This table holds effective hole mass and minimum direct gap for 11 crystals of space group R3m. The values come from LDA calculations in SIESTA 5.4.2. Structure relaxation was done separately, with PBEsol. Mean atomic masses are taken from the formula and were not calculated.

\begin{tabular}{lrrr}
\hline
crystal & hole mass (mₑ) & minimum direct gap (eV) & mean atomic mass (u) \\
\hline
Al3Ga4N7 & 0.6 & 2.53 & 32.71 \\
Al3Ga4P7 & 0.3 & 1.74 & 41.19 \\
Si7Ge3 & 0.2 & 0.91 & 41.45 \\
Mg3Zn2Se2S3 & 0.4 & 2.05 & 45.78 \\
Zn3BeSeS3 & 0.4 & 2.05 & 47.54 \\
Zn4CdS5 & 0.5 & 1.63 & 53.42 \\
Ga4InP5 & 0.2 & 1.07 & 54.86 \\
Al3Ga4As7 & 0.1 & 0.77 & 63.16 \\
K2TeI3Cl3 & 0.9 & 1.84 & 76.98 \\
Zn2Pb3Se2S3 & 0.6 & 1.00 & 100.65 \\
Zn4CdTe5 & 0.2 & 0.89 & 101.19 \\
\hline
\end{tabular}

As a rule, a larger effective hole mass goes with a larger minimum direct gap in this table. Zn2Pb3Se2S3 runs against this: its effective hole mass is larger than that of Al3Ga4P7 (0.6 mₑ against 0.3 mₑ), but its minimum direct gap is smaller (1.00 eV against 1.74 eV). Al3Ga4N7 has the largest minimum direct gap in the table (2.53 eV), and Al3Ga4As7 has the smallest (0.77 eV).